Here are 12 antimony vacancies with their defect formation energy, density of states near the Fermi level and maximum shift of a host atom, calculated with PBE using VASP 6.6.1.

<table>
<tr><th>crystal</th><th>crystal structure</th><th>defect</th><th>defect formation energy (eV)</th><th>DOS within 0.4 eV of the Fermi level (states/eV per atom)</th><th>max. shift of a host atom (Å)</th></tr>
<tr><td>Hf2CuSb3</td><td>P-4m2</td><td>Sb vacancy (8-fold site), cell of 23 atoms</td><td>3.0</td><td>0.582</td><td>0.09</td></tr>
<tr><td>ScSb</td><td>rock salt</td><td>Sb vacancy, cell of 31 atoms</td><td>2.9</td><td>0.328</td><td>0.05</td></tr>
<tr><td>Al4Bi2SbP</td><td>P3m1</td><td>Sb vacancy, cell of 31 atoms</td><td>2.7</td><td>0.240</td><td>2.80</td></tr>
<tr><td>Ga2SbAs</td><td>R3m</td><td>Sb vacancy, cell of 27 atoms</td><td>2.2</td><td>0.143</td><td>0.64</td></tr>
<tr><td>CaZn2Sb2</td><td>P-3m1</td><td>Sb vacancy, cell of 29 atoms</td><td>2.0</td><td>0.144</td><td>0.83</td></tr>
<tr><td>In3Sb2P</td><td>P3m1</td><td>Sb vacancy (site 1 of 2), cell of 23 atoms</td><td>1.9</td><td>0.193</td><td>0.99</td></tr>
<tr><td>La2Au3Sb</td><td>Pmm2</td><td>Sb vacancy, +1% biaxial strain in the (001) plane, cell of 23 atoms</td><td>1.7</td><td>0.614</td><td>0.29</td></tr>
<tr><td>InPt6Sb</td><td>P4/mmm</td><td>Sb vacancy, cell of 31 atoms</td><td>1.7</td><td>0.600</td><td>0.10</td></tr>
<tr><td>Li2PtSb</td><td>F-43m</td><td>Sb vacancy, cell of 31 atoms</td><td>1.5</td><td>0.316</td><td>0.90</td></tr>
<tr><td>Na4PtRuSb4</td><td>C2/m</td><td>Sb vacancy, cell of 29 atoms</td><td>1.3</td><td>0.512</td><td>0.60</td></tr>
<tr><td>SbAs4</td><td>C2/m</td><td>Sb vacancy, cell of 29 atoms</td><td>0.9</td><td>0.250</td><td>0.38</td></tr>
<tr><td>SrHfCu2Sb4</td><td>P4mm</td><td>Sb vacancy (site 2 of 3), cell of 31 atoms</td><td>0.7</td><td>0.367</td><td>0.55</td></tr>
</table>

The largest maximum shift of a host atom belongs to the Sb vacancy in Al4Bi2SbP (2.80 Å), while the Sb vacancy in ScSb has the smallest (0.05 Å). Crystals with a larger maximum shift of a host atom mostly have a lower density of states near the Fermi level, though not in every case. Against this, the Sb vacancy in Al4Bi2SbP has a larger maximum shift of a host atom than the Sb vacancy in Ga2SbAs (2.80 Å against 0.64 Å), while its density of states near the Fermi level is higher: 0.240 states/eV per atom against 0.143 states/eV per atom. The Sb vacancy in La2Au3Sb and the Sb vacancy in ScSb are another exception: the Sb vacancy in La2Au3Sb has the larger maximum shift of a host atom (0.29 Å against 0.05 Å), yet its density of states near the Fermi level is higher than that of the Sb vacancy in ScSb (0.614 states/eV per atom against 0.328 states/eV per atom).

All defects here are neutral. Their energies refer to atoms exchanged with the pure elements.